The table below lists the minimum direct gap, electron affinity and ionisation energy of 8 sheets that contain germanium, as calculated with LDA in SIESTA 5.4.2. The geometries were not relaxed in the present calculations. They had been relaxed earlier with PBE+D3(BJ).

```
crystal            form  minimum direct gap (eV)  electron affinity (eV)  ionisation energy (eV)
GeSnSe4    single layer                      0.4                    5.80                    6.03
GePbAs2        2 layers                      0.4                    4.68                    4.82
GeSn2Se6       2 layers                      0.5                    5.80                    6.11
GaGeTe         2 layers                      0.5                    4.31                    4.74
GeSn3Se7S  single layer                      0.5                    5.67                    6.11
GeP            3 layers                      0.8                    4.32                    4.84
SiGe5P6        2 layers                      0.9                    4.38                    5.10
SiGe2P3        2 layers                      0.9                    4.31                    5.11
```

The table shows a tendency for electron affinity and ionisation energy to increase together, though not without exceptions. This does not hold for GePbAs2 and SiGe2P3. The electron affinity is 4.68 eV for GePbAs2 and 4.31 eV for SiGe2P3, while the ionisation energy is 4.82 eV and 5.11 eV, so the ionisation energy of GePbAs2 is lower. Averaged over the 3 crystals that contain selenium, the electron affinity is 5.76 eV. For the remaining crystals the mean is 4.40 eV.